### Computed values of lattice parameter a, formation energy and density for crystals of space group Cmcm that contain carbon

MACE calculations at the MACE-MPA-0 level were carried out for 6 crystals of space group Cmcm that contain carbon, and the resulting lattice parameter a, formation energy and density are tabulated below.

| crystal | a (Å) | formation energy (eV/atom) | density (g/cm³) |
|---|---|---|---|
| Ta2NbC3 | 4.484 | -0.61 | 12.05 |
| YRe2GeC | 3.899 | -0.34 | 11.18 |
| YRe2SiC | 3.853 | -0.50 | 10.61 |
| ThFe2SiC | 3.838 | -0.53 | 9.03 |
| NiC | 3.690 | 0.60 | 7.26 |
| InCd2C | 4.171 | 0.84 | 6.52 |

The density ranges from 6.52 g/cm³ for InCd2C to 12.05 g/cm³ for Ta2NbC3. Where the formation energy is higher, the density is, as a rule, lower. Against this trend, the density of YRe2GeC (11.18 g/cm³) is higher than that of ThFe2SiC (9.03 g/cm³), even though the formation energy of YRe2GeC (-0.34 eV/atom) is higher than that of ThFe2SiC (-0.53 eV/atom).